### Computed elastic constant C12 and lattice parameter c of crystals of space group I-42d

The following 6 crystals of space group I-42d were calculated with optB88-vdW in CP2K 2026.2. The table gives their elastic constant C12 and lattice parameter c.

```
crystal	C12 (GPa)	c (Å)
AgAsN2	97	8.119
CdGeAs2	40	11.548
CdPbAs2	35	12.615
AlGaBi2	27	12.933
ZnGeP2	49	10.907
InCuTe2	36	12.712
```

In general, a higher elastic constant C12 goes with a smaller lattice parameter c in this table. Compare InCuTe2 and CdPbAs2: the elastic constant C12 is 36 GPa for InCuTe2 and 35 GPa for CdPbAs2, so InCuTe2 has the higher elastic constant C12. Its lattice parameter c is nevertheless larger, at 12.712 Å against 12.615 Å.